I calculated the lattice parameter c, band gap and volume per atom of 8 crystals of space group R3 that contain oxygen with PBE. The program used was SIESTA 5.4.2. The results are collected in the table. The mean atomic mass depends only on the chemical formula. It is therefore not a calculated property.

| crystal | c (Å) | mean atomic mass (u) | band gap (eV) | volume per atom (Å³) |
|---|---|---|---|---|
| Mg2SiSnO6 | 13.79 | 29.1 | 3.00 | 10.5 |
| Ti2FeNiO6 | 13.88 | 30.6 | 0.00 | 10.4 |
| Mg2TiSnO6 | 14.17 | 31.1 | 2.85 | 11.3 |
| TiCd2SnO6 | 15.11 | 48.7 | 1.87 | 13.1 |
| ZnCdSn2O6 | 14.63 | 51.1 | 0.87 | 12.9 |
| NaLiBi2O6 | 14.67 | 54.4 | 0.44 | 13.6 |
| ZrHfCd2O6 | 14.77 | 59.1 | 2.28 | 13.7 |
| ScTiBi2O6 | 13.68 | 60.7 | 0.00 | 13.3 |

The table spans values of the volume per atom from 10.4 Å³ to 13.7 Å³. The top value is found for ZrHfCd2O6. The bottom value is found for Ti2FeNiO6. In most cases, a higher mean atomic mass goes with a larger volume per atom. One exception can be seen when Ti2FeNiO6 is compared with Mg2SiSnO6. Ti2FeNiO6 has the higher mean atomic mass, 30.6 u against 29.1 u. But its volume per atom is smaller, 10.4 Å³ against 10.5 Å³. The mean volume per atom differs between two groups. It is 13.2 Å³ for the 3 crystals that contain cadmium. It is 11.8 Å³ for the others. PBE usually gives volumes slightly larger than measured. So the densities come out slightly too low.